Density and mean nearest-neighbour distance of crystals of four elements

We calculated the density and mean nearest-neighbour distance of 18 crystals of four elements with PET-MAD-S 1.6, using UPET, and list them in the table. The mean atomic mass listed here follows from the formula and is not an outcome of the calculations.

```
crystal              mean atomic mass (u)  density (g/cm³)  mean nearest-neighbour distance (Å)
InAu4Pd2Bi (P4/mmm)                   166             14.8                                 2.88
Na2Au2TeSe (P4mm)                     108              7.6                                 2.95
Zr2Nb2C3N (R-3m)                       52              7.2                                 2.26
ZrTi2Zn2Sn2 (Fmmm)                     79              7.2                                 2.73
TaNbV2Si4 (Pmmm)                       61              7.1                                 2.54
MgZnTl2H6 (Fm-3m)                      50              6.8                                 2.09
Cu2HgGeTe4 (Aem2)                     114              6.5                                 2.59
Ti4Ru2C3N3 (Pm)                        39              6.5                                 2.07
ZnCd3Hg2Te6 (P3m1)                    131              6.4                                 2.79
BaNiSnTe4 (I-4)                       118              6.2                                 2.75
ZrHfTi2Si4 (Pmmm)                      60              6.2                                 2.64
YNbCS (R3m)                            56              5.9                                 2.40
MgAg2GeSe4 (I-42m)                     79              5.0                                 2.48
Cs2PdI2Br4 (I4/mmm)                   105              4.7                                 2.84
MgCd2SeS2 (Imm2)                       65              4.3                                 2.50
CsSnIBr2 (P4/mmm)                     108              4.2                                 3.19
CsKSnCl6 (F-43m)                       56              3.1                                 2.71
K3NaS2O8 (P-3m1)                       24              2.7                                 1.80
```

Crystals with a larger mean nearest-neighbour distance tend to have a higher mean atomic mass as well. Not every pair fits, however. Compared with MgAg2GeSe4, CsKSnCl6 has the larger mean nearest-neighbour distance, 2.71 Å against 2.48 Å, and still its mean atomic mass of 56 u is lower than the 79 u of MgAg2GeSe4.